# Calculated maximum shift of a host atom and defect formation energy for point defects in crystals that contain tellurium

Using Quantum ESPRESSO with PBE, we computed the maximum shift of a host atom and defect formation energy of 16 point defects in crystals that contain tellurium. The results are listed in the table.

| crystal | crystal structure | defect | max. shift of a host atom (Å) | defect formation energy (eV) |
|---|---|---|---|---|
| CdHgTeSe | R3m | Te-on-Se antisite, cell of 28 atoms | 0.174 | 0.14 |
| ZnCdTeSe | R3m | Cd-on-Zn antisite, cell of 28 atoms | 0.150 | 0.16 |
| Zn4CdTeS4 | R3m | Te-on-S antisite (site 4 of 4), cell of 30 atoms | 0.280 | 0.69 |
| AgAuTe4 | P2/c | Te interstitial, cell of 25 atoms | 2.759 | 1.39 |
| Pd2TeSe3 | P2_1 | Se vacancy (site 2 of 3), cell of 23 atoms | 0.670 | 1.51 |
| HgCdTe2 | P-4m2 | Hg vacancy, cell of 31 atoms | 0.247 | 1.57 |
| ZnTe | wurtzite | Zn interstitial, cell of 37 atoms | 0.070 | 1.70 |
| Pb4Te2SeS | C2/m | Se-on-Pb antisite (next to 1 S, 2 Se and 3 Te), cell of 32 atoms | 0.387 | 1.83 |
| Ge4TeSe2S | R3m | Te interstitial, cell of 33 atoms | 2.856 | 1.88 |
| Pb4TeSeS2 | R3m | S vacancy (site 2 of 2), −2% biaxial strain in the (0001) plane, cell of 31 atoms | 0.105 | 2.12 |
| Cd3TeSeS | P3m1 | Cd vacancy (next to 1 S and 3 Te), cell of 23 atoms | 0.330 | 2.29 |
| Cr2TeSe | P-3m1 | Te vacancy, cell of 31 atoms | 0.160 | 2.64 |
| ZnCd4TeSe4 | R3m | Se vacancy (site 4 of 4), cell of 29 atoms | 0.748 | 2.78 |
| PtTe | R-3m | N interstitial, cell of 29 atoms | 0.233 | 3.04 |
| Cd8TeSe7 | Cm | Cd vacancy (site 7 of 8), cell of 31 atoms | 0.214 | 3.22 |
| MoTeSe | – | Se-on-Mo antisite, sheet, cell of 36 atoms | 0.343 | 4.19 |

Sorting the crystals by maximum shift of a host atom did not bring them into any recognisable order of defect formation energy. The highest defect formation energy in the table was found for the Se-on-Mo antisite in MoTeSe, at 4.19 eV, while the lowest defect formation energy was that of the Te-on-Se antisite in CdHgTeSe, at 0.14 eV.

All defects were treated as neutral. Their energies referred to atoms exchanged with the pure elements.